### Calculated longitudinal speed of sound and Debye temperature of crystals that contain oxygen

Calculated values of longitudinal speed of sound and Debye temperature for 10 crystals that contain oxygen follow. Method: rigid-ion Morse. Program: LAMMPS.

| crystal | longitudinal speed of sound (km/s) | elastic Debye temperature (K) |
|---|---|---|
| BaO (rock salt) | 3.97 | 263.64 |
| MgZn3Ge4O12 (C2) | 4.20 | 348.38 |
| Zr2TiSi3O12 (P2) | 4.57 | 308.92 |
| Sr3MgO4 (Pm-3m) | 5.59 | 419.26 |
| BaSrZrSnO6 (P4/nmm) | 6.94 | 543.65 |
| SrCa4O5 (C2/m) | 6.99 | 538.28 |
| MgZn4O5 (R-3m) | 7.09 | 645.98 |
| Sr2ZrTiO6 (P4/mcc) | 7.46 | 599.49 |
| Mg2SiGeO6 (Cm) | 7.73 | 649.93 |
| Ti3SnO8 (C222) | 7.85 | 586.91 |

As a rule, the longitudinal speed of sound is higher where the Debye temperature is higher. The tendency fails for MgZn4O5 compared with Ti3SnO8: Debye temperature 645.98 K against 586.91 K, yet longitudinal speed of sound 7.09 km/s against 7.85 km/s, so its longitudinal speed of sound is lower despite its higher Debye temperature.